I used SIESTA with PBEsol to calculate the net spin moment per atom and density of states near the Fermi level of 8 films with (110) faces that contain iron. The table collects the results.

| crystal | crystal structure | film | net moment per atom (μB) | DOS within 0.2 eV of the Fermi level (states/eV per atom) |
|---|---|---|---|---|
| Fe(110) | bcc | 11.8 Å | 2.278 | 1.02 |
| FeRu2Si(110) | Heusler | 6.3 Å | 0.834 | 0.95 |
| HfFeCo2(110) | – | 9 Å, Fe at the surface | 1.211 | 0.89 |
| FeNi2(110) | – | 7 Å, Fe at the surface | 1.414 | 1.39 |
| MnFe2Ni2(110) | – | 8 Å, Mn at the surface | 2.090 | 1.04 |
| Mn2FeO3(110) | – | 9 Å, Fe at the surface | 2.073 | 0.73 |
| FeNi2Pt(110) | Pmmm | 8.4 Å | 1.156 | 1.07 |
| MnFe2Ni3(110) | Pmmm | 6.1 Å | 1.824 | 0.96 |

I see no clear relation between the net spin moment per atom and the density of states near the Fermi level in this table. Of the crystals listed, Fe(110) has the largest net spin moment per atom (2.278 μB) and FeRu2Si(110) the smallest net spin moment per atom (0.834 μB).